For 14 crystals of space group R-3m, the minimum direct gap and mean nearest-neighbour distance were calculated with LDA using CP2K. The results are collected in the following table.

```
crystal     minimum direct gap (eV)  mean nearest-neighbour distance (Å)
CdCN2                         2.419                               1.5062
K2CaC2O6                      4.318                               1.6469
MgO2                          2.548                               1.6686
ScAlN2                        2.454                               2.0916
Sc2Al2InN5                    1.611                               2.1301
Si3Ge2                        1.059                               2.3586
RbTlO2                        1.084                               2.4395
KLaO2                         3.485                               2.5253
As2Te2S                       0.589                               2.7280
NaTlS2                        0.828                               2.7363
CdPbS2                        0.946                               2.7586
PbBi2Te4                      0.352                               3.0989
Pb5Te4Se                      0.455                               3.1268
KLaTe2                        1.806                               3.2538
```

As a rule, the crystals whose minimum direct gap is larger are those whose mean nearest-neighbour distance is smaller. The tendency is not without exceptions. One departure from the trend concerns KLaTe2 and As2Te2S. With a minimum direct gap of 1.806 eV, KLaTe2 lies above As2Te2S at 0.589 eV, but its mean nearest-neighbour distance, 3.2538 Å, is larger than that of As2Te2S, 2.7280 Å. No crystal in the table exceeds the mean nearest-neighbour distance of KLaTe2, which is 3.2538 Å, and none falls below that of CdCN2, which is 1.5062 Å.